The table below lists the mean nearest-neighbour distance and density of 11 crystals that contain platinum, calculated with PET-OMAD-S in UPET. Note on the columns: the mean atomic mass is obtained from the formula, not from the calculations.

```
crystal                mean nearest-neighbour distance (Å)  mean atomic mass (u)  density (g/cm³)
PtSi4 (Ccce)                                        2.4399                  61.5             6.75
Pt6Si2Ge (Cmcm)                                     2.4640                 144.4            15.32
PtSnTe2S2 (P2/m)                                    2.5393                 105.5             7.42
ZnGa2Pt (P-3m1)                                     2.5399                 100.0             9.55
Ga3Pt (Pm-3n)                                       2.5645                 101.1            10.86
V3Pt4 (I4/mmm)                                      2.5966                 133.3            15.49
PtRu (CsCl type)                                    2.6625                 148.1            16.92
PtRh (I4_1/amd)                                     2.7170                 149.0            17.43
PdPt (P4/mmm)                                       2.7477                 150.8            17.02
NbPt (CsCl type)                                    2.7806                 144.0            14.45
LuPtBi (half-Heusler)                               2.8534                 193.0            13.44
```

Of all entries, LuPtBi has the largest mean nearest-neighbour distance (2.8534 Å) and PtSi4 the smallest (2.4399 Å). Crystals with a higher mean atomic mass tend to have a larger mean nearest-neighbour distance as well. An exception: Pt6Si2Ge has a higher mean atomic mass than Ga3Pt (144.4 u and 101.1 u), but the mean nearest-neighbour distance of Pt6Si2Ge, 2.4640 Å, is smaller than that of Ga3Pt, 2.5645 Å.